This table gives the formation energy, volume per atom and maximum atomic spin moment of 9 crystals that contain scandium. The figures were calculated, using PBE+U within VASP. The column of mean atomic masses needs no calculation, since it comes straight from the formula.

```
crystal,formation energy (eV/atom),volume per atom (Å³),max. spin moment of an atom (μB),mean atomic mass (u)
ScFeF5 (Cmcm),-3.515,14.85,3.79,28
ScMn3Bi4O12 (C2),-2.049,13.19,3.94,62
LiScCoF6 (P4_2nm),-3.406,12.10,2.80,25
ScMn2O5 (Cmcm),-2.520,12.03,3.65,29
Sc2Fe4O9 (P2_1/c),-2.310,12.00,4.25,30
ScIn2Fe3O9 (Cmc2_1),-2.150,11.97,4.26,39
Sc2MnO4 (P4/ncc),-3.131,11.74,3.64,30
ScFe7O12 (Cm),-1.826,10.71,4.26,31
Sc2Mn2O7 (Fd-3m),-2.811,10.38,3.14,28
```

If we separate out the 4 crystals that contain iron, their mean maximum atomic spin moment comes to 4.14 μB, compared with 3.43 μB for the rest. The mean atomic mass and the maximum atomic spin moment tend to rise together: a higher mean atomic mass mostly goes with a larger maximum atomic spin moment. One case running against this is ScMn3Bi4O12, whose mean atomic mass (62 u) exceeds that of ScFe7O12 (31 u) while its maximum atomic spin moment (3.94 μB) is smaller than that of ScFe7O12 (4.26 μB). Sc2MnO4 also departs from the pattern when set against ScFeF5: its mean atomic mass is higher (30 u against 28 u), yet its maximum atomic spin moment is smaller (3.64 μB against 3.79 μB).